**Calculated density, mean nearest-neighbour distance, longitudinal speed of sound and Young's modulus for crystals that contain tin**

I ran 12 crystals that contain tin through MACE at the MACE-MPA-0+D3(BJ) level. The table gives their density, mean nearest-neighbour distance, longitudinal speed of sound and Young's modulus.

<table>
<tr><th>crystal</th><th>structure</th><th>density (g/cm³)</th><th>mean nearest-neighbour distance (Å)</th><th>longitudinal speed of sound (km/s)</th><th>Young's modulus (GPa)</th></tr>
<tr><td>SrSn2PbO6</td><td>Pmm2</td><td>7.6</td><td>2.161</td><td>5.53</td><td>193.17</td></tr>
<tr><td>Mg2SnTe3</td><td>Immm</td><td>5.6</td><td>2.953</td><td>3.81</td><td>66.12</td></tr>
<tr><td>SiSnC2</td><td>P-4m2</td><td>5.5</td><td>1.981</td><td>7.04</td><td>219.15</td></tr>
<tr><td>LaTaSn2O6</td><td>C2/m</td><td>7.0</td><td>2.097</td><td>4.51</td><td>100.93</td></tr>
<tr><td>Si2SnCO8</td><td>Imm2</td><td>4.2</td><td>1.583</td><td>6.35</td><td>89.31</td></tr>
<tr><td>Al2SnO5</td><td>Pnma</td><td>4.4</td><td>1.813</td><td>6.75</td><td>152.49</td></tr>
<tr><td>SrCaSn2O6</td><td>Fm-3m</td><td>5.7</td><td>2.200</td><td>6.88</td><td>221.49</td></tr>
<tr><td>Na2ZnSnO4</td><td>P-1</td><td>5.3</td><td>2.170</td><td>5.88</td><td>150.33</td></tr>
<tr><td>ZrSi2Ge4SnO16</td><td>Cm</td><td>5.7</td><td>1.869</td><td>8.26</td><td>318.84</td></tr>
<tr><td>Hg2GeSnP4</td><td>I-4</td><td>6.3</td><td>2.410</td><td>4.11</td><td>60.94</td></tr>
<tr><td>SiGe2SnO8</td><td>Cmmm</td><td>5.9</td><td>1.866</td><td>8.24</td><td>334.46</td></tr>
<tr><td>Si3Ge2SnN8</td><td>Pm</td><td>4.6</td><td>1.776</td><td>7.53</td><td>195.85</td></tr>
</table>

- SiGe2SnO8 has the highest Young's modulus, at 334.46 GPa. Hg2GeSnP4 has the lowest, at 60.94 GPa.
- Crystals with a higher longitudinal speed of sound mostly have a higher Young's modulus as well. It's a tendency, not a rule.
- The trend breaks for Si2SnCO8 and SrSn2PbO6. Their longitudinal speeds of sound are 6.35 km/s and 5.53 km/s, their Young's moduli 89.31 GPa and 193.17 GPa. So Si2SnCO8 has the higher longitudinal speed of sound but a lower Young's modulus.
- Of these crystals, 5 contain silicon. Their mean Young's modulus is 231.52 GPa, against 135.07 GPa for the rest.